Results for crystals that contain phosphorus: mean nearest-neighbour distance and minimum optical phonon frequency

The following table gives the mean nearest-neighbour distance and minimum optical phonon frequency for 9 crystals that contain phosphorus. The values are results of LDA calculations run in Quantum ESPRESSO.

```
crystal	structure	mean nearest-neighbour distance (Å)	min. optical phonon at Γ (cm⁻¹)
AlB2SbP2	P3m1	2.105	93.98
Mg3P	Cu3Au type	2.939	96.07
BaRh2P2	I4/mmm	2.520	85.29
AlGaSbP	P3m1	2.418	60.59
Na3PS4	P-42_1c	2.325	28.62
K4CdP2	R-3m	2.837	51.94
Al4AsP3	P3m1	2.366	66.44
Al3Sb3As5P	P3m1	2.506	-32.22
GaB2P3	P3m1	2.004	106.04
```

Of all crystals listed, Mg3P shows the largest mean nearest-neighbour distance (2.939 Å). At the other end of the range stands GaB2P3, with 2.004 Å. For the crystals considered here, the minimum optical phonon frequency and the mean nearest-neighbour distance vary largely independently of each other. Negative entries in the phonon frequency table represent imaginary frequencies. Their presence shows that the structure, as given, is not stable.